The band gaps of 10 crystals that contain sodium were calculated with r2SCAN. The program was Quantum ESPRESSO. The results are in the table. The crystal structures were relaxed beforehand with PBEsol. The mean atomic mass needs no calculation of the crystal. The formula is enough.

| crystal | mean atomic mass (u) | band gap (eV) |
|---|---|---|
| NaCu3Ag2Cl6 (P31m) | 53.51 | 1.019 |
| KNaZrN2 (P-4m2) | 36.27 | 1.750 |
| Na2PdC2 (P-3m1) | 35.28 | 0.927 |
| NaMoO3 (R-3c) | 33.39 | 0.000 |
| Na3LiS4 (P-6m2) | 25.52 | 1.490 |
| RbNaH2O2 (Pm) | 23.75 | 3.105 |
| Na2CrO4 (Cmcm) | 23.14 | 3.184 |
| NaMgF3 (Pnma) | 20.86 | 7.974 |
| Na2LiF3 (Immm) | 18.32 | 7.689 |
| NaNO2 (Imm2) | 17.25 | 2.829 |

Sort the crystals by band gap. The mean atomic mass then mostly falls. So a larger band gap tends to mean a lower mean atomic mass. The trend fails for NaCu3Ag2Cl6 and NaMoO3. Their band gap values are 1.019 eV and 0.000 eV. Their mean atomic mass values are 53.51 u and 33.39 u. The mean atomic mass of NaCu3Ag2Cl6 is higher, although its band gap is larger.